### Computed values of net spin moment per atom and lattice parameter a for crystals of space group Pm-3m that contain carbon

The table below lists the net spin moment per atom and lattice parameter a of 8 crystals of space group Pm-3m that contain carbon. All values were calculated with PBE using the unnamed code.

| crystal | net moment per atom (μB) | a (Å) |
|---|---|---|
| Co4C | 1.22 | 3.73 |
| IrCo3C | 0.94 | 3.78 |
| Co3HgC | 0.23 | 3.85 |
| Pr3GaC | 1.23 | 4.96 |
| Pr3ZnC | 1.42 | 4.98 |
| Pr3AlC | 1.23 | 4.99 |
| Pr3InC | 1.25 | 5.05 |
| Pr3CdC | 1.43 | 5.05 |

At one end of the range lies Pr3CdC, with a net spin moment per atom of 1.43 μB, and at the other end lies Co3HgC, with a net spin moment per atom of 0.23 μB. In general, a larger net spin moment per atom is accompanied by a larger lattice parameter a, although the relation is not strict.

The tendency does not hold for Co4C and Co3HgC. Here Co4C has the larger net spin moment per atom (1.22 μB, against 0.23 μB for Co3HgC), but its lattice parameter a, 3.73 Å, is smaller than the 3.85 Å found for Co3HgC. Although Co4C and Pr3AlC hardly differ in the net spin moment per atom, at 1.22 μB and 1.23 μB, a clear difference is seen in the lattice parameter a, at 3.73 Å and 4.99 Å.